Below are 12 crystals of space group I4/m that contain oxygen. For each one, unnamed-code calculations at the LDA level give the formation energy, volume per atom, lattice parameter c and band gap shown.

```
crystal    formation energy (eV/atom)  volume per atom (Å³)   c (Å)  band gap (eV)
Sr2CaRuO6                       -2.53                 12.85  8.2317            0.0
MgIn2SiO6                       -2.30                  9.73  7.1427            0.9
In2CdSiO6                       -1.80                 11.00  7.2901            0.3
In2SiSnO6                       -1.80                 10.78  7.7061            0.0
Ca2ZrTiO6                       -3.55                 11.64  7.9210            2.9
Sr2HfTiO6                       -3.62                 12.25  7.9852            2.8
Sr2TaBiO6                       -2.84                 14.19  8.4871            2.5
ZnIn2SiO6                       -1.98                 10.01  7.0663            0.9
ZnAl2SiO6                       -2.28                  9.73  6.4659            1.8
Sr2ZrTiO6                       -3.59                 12.36  8.0161            2.8
TiMoPb2O6                       -2.24                 11.99  7.8426            0.0
ZnGa2SiO6                       -1.87                  9.90  6.5376            1.0
```

The series ZnAl2SiO6 1.8 eV, ZnGa2SiO6 1.0 eV, ZnIn2SiO6 0.9 eV replaces one element by the next one down its group. The band gap drops at each step. In general, a larger band gap goes with a lower formation energy in this table. ZnGa2SiO6 and Sr2CaRuO6 go against the tendency. The band gap of ZnGa2SiO6 is larger (1.0 eV, compared with 0.0 eV), and still its formation energy is higher: -1.87 eV/atom compared with -2.53 eV/atom. The 4 crystals that contain titanium have a mean band gap of 2.1 eV. The others average 0.9 eV. As a rule, LDA places volumes a bit below the measured ones. The densities then rise a bit too high.